Calculated change in volume per atom, distance to the site's neighbours and maximum gap near the Fermi level of nitrogen-doped crystals that contain carbon

The table holds change in volume per atom, distance to the site's neighbours and maximum gap near the Fermi level for 9 nitrogen-doped crystals that contain carbon. The values come from r2SCAN calculations run in the unnamed plane-wave code.

```
crystal,crystal structure,defect,change in volume (%),mean distance to neighbours (Å),max. gap near the Fermi level (eV)
Cd2AgCCl,P4mm,"N-doped, cell of 40 atoms",0.44,2.29,0.760
HfSiC2,P3m1,"N-doped, cell of 36 atoms",-0.35,2.08,1.280
GeC,P3m1,"N-doped, cell of 40 atoms",0.00,2.02,1.376
TiSiC2,R3m,"N-doped, cell of 48 atoms",-0.35,1.98,0.518
Si3SnC4,P3m1,"N-doped, −1.5% biaxial strain in the (0001) plane, cell of 32 atoms",-0.26,1.94,0.681
SiC,P6_3mc,"N-doped, cell of 48 atoms",-0.44,1.92,1.656
C,P6_3/mmc,"N-doped, cell of 72 atoms",0.25,1.60,3.466
Na2MgC2O6,R-3,"N-doped, cell of 44 atoms",0.75,1.31,2.664
CaC2,C2/m,"N-doped, cell of 24 atoms",-1.51,1.18,2.309
```

Crystals with a larger distance to the site's neighbours mostly have a smaller maximum gap near the Fermi level. Compare N-doped Cd2AgCCl with N-doped TiSiC2: distance to the site's neighbours 2.29 Å against 1.98 Å, maximum gap near the Fermi level 0.760 eV against 0.518 eV. The distance to the site's neighbours of N-doped Cd2AgCCl is larger, yet its maximum gap near the Fermi level is larger. The largest distance to the site's neighbours in the table belongs to N-doped Cd2AgCCl (2.29 Å), the smallest to N-doped CaC2 (1.18 Å).